The data cover 11 crystals that contain strontium. Their densities of states near the Fermi level were computed in Quantum ESPRESSO at the AM05 level. The crystal structures had been relaxed with PBEsol before these calculations. The column with the mean atomic mass comes from the formula alone.

<table>
<tr><th>crystal</th><th>structure</th><th>mean atomic mass (u)</th><th>DOS within 0.2 eV of the Fermi level (states/eV per atom)</th></tr>
<tr><td>SrNbO3</td><td>Imma</td><td>46</td><td>0.24</td></tr>
<tr><td>SrRuO3</td><td>cubic perovskite</td><td>47</td><td>0.69</td></tr>
<tr><td>Sr2TiNbO6</td><td>P4/mmm</td><td>41</td><td>0.19</td></tr>
<tr><td>SrNbO3</td><td>cubic perovskite</td><td>46</td><td>0.23</td></tr>
<tr><td>SrZrPt4</td><td>F-43m</td><td>160</td><td>0.48</td></tr>
<tr><td>Sr2CuO3</td><td>Immm</td><td>48</td><td>0.11</td></tr>
<tr><td>Sr2ZrNbO6</td><td>P4/mmm</td><td>46</td><td>0.21</td></tr>
<tr><td>BaSrZrNbO6</td><td>F-43m</td><td>51</td><td>0.20</td></tr>
<tr><td>SrCaRu2O6</td><td>Imm2</td><td>43</td><td>0.74</td></tr>
<tr><td>SrNbO3</td><td>Cmcm</td><td>46</td><td>0.34</td></tr>
<tr><td>Ba2SrIrO6</td><td>Fm-3m</td><td>65</td><td>0.31</td></tr>
</table>

In this table, the mean atomic mass does not follow the density of states near the Fermi level in any clear way. Split the table by whether the crystals contain niobium. The 6 that do have a mean density of states near the Fermi level of 0.24 states/eV per atom. The others average 0.47 states/eV per atom. The largest value of the density of states near the Fermi level is 0.74 states/eV per atom, for SrCaRu2O6. The smallest is 0.11 states/eV per atom, for Sr2CuO3.